**Calculated energy above the bulk and effective electron mass of sheets that contain iodine**

We calculated the energy above the bulk and effective electron mass of 9 sheets that contain iodine with PBE+D3(BJ), using VASP, and the results are collected in the following table.

```
crystal            form  energy above the bulk (J/m²)  electron mass (mₑ)
ZrPI       single layer                         0.476               0.583
SbAsI6         2 layers                         0.231               0.351
MgHgI4     single layer                         0.207               0.471
LiIO4          4 layers                         0.312               0.716
CdI2           2 layers                         0.225               0.458
BiTeI          2 layers                         0.323               0.295
BiI3       single layer                         0.207               0.370
Ga2Te2ICl  single layer                         0.247               0.431
Zn2PI      single layer                         0.323               0.213
```

Within this set, the effective electron mass does not vary in any consistent way with the energy above the bulk.